# The volume per atom, density of states near the Fermi level and formation energy of crystals of three elements

VASP was used with r2SCAN to calculate the volume per atom, density of states near the Fermi level and formation energy of 10 crystals of three elements. The table gives the results.

| crystal | volume per atom (Å³) | DOS within 0.2 eV of the Fermi level (states/eV per atom) | formation energy (eV/atom) |
|---|---|---|---|
| TaNb2C3 (Immm) | 11.22 | 0.319 | -0.7134 |
| In3Ni2Ag (Cmmm) | 18.77 | 0.492 | -0.1385 |
| LaPdSn (half-Heusler) | 26.93 | 1.712 | -0.8732 |
| AlCuPt (Imma) | 13.39 | 0.366 | -0.4758 |
| ScInAu2 (Heusler) | 19.18 | 0.433 | -0.6953 |
| Au2PdSn (Heusler) | 17.99 | 0.429 | -0.1051 |
| TiNb2Ru3 (P4/mmm) | 15.31 | 0.919 | -0.4452 |
| Sr3Mn2O5 (Immm) | 14.28 | 0.132 | -2.6199 |
| Hf3Ta3C4 (P3m1) | 14.19 | 0.409 | -0.6641 |
| TaSiC (P3_212) | 11.96 | 0.321 | 0.4397 |

The density of states near the Fermi level is highest for LaPdSn and lowest for Sr3Mn2O5. The values are 1.712 states/eV per atom and 0.132 states/eV per atom. The density of states near the Fermi level tends to follow the volume per atom. It is mostly higher where the volume per atom is larger. Check ScInAu2 and TiNb2Ru3 for yourself. ScInAu2 has the larger volume per atom (19.18 Å³, against 15.31 Å³ for TiNb2Ru3), yet its density of states near the Fermi level (0.433 states/eV per atom) is lower than that of TiNb2Ru3 (0.919 states/eV per atom). The tendency fails for Sr3Mn2O5 and AlCuPt too. With 14.28 Å³ against 13.39 Å³, Sr3Mn2O5 has the larger volume per atom. Its density of states near the Fermi level, 0.132 states/eV per atom, is lower than the 0.366 states/eV per atom found for AlCuPt.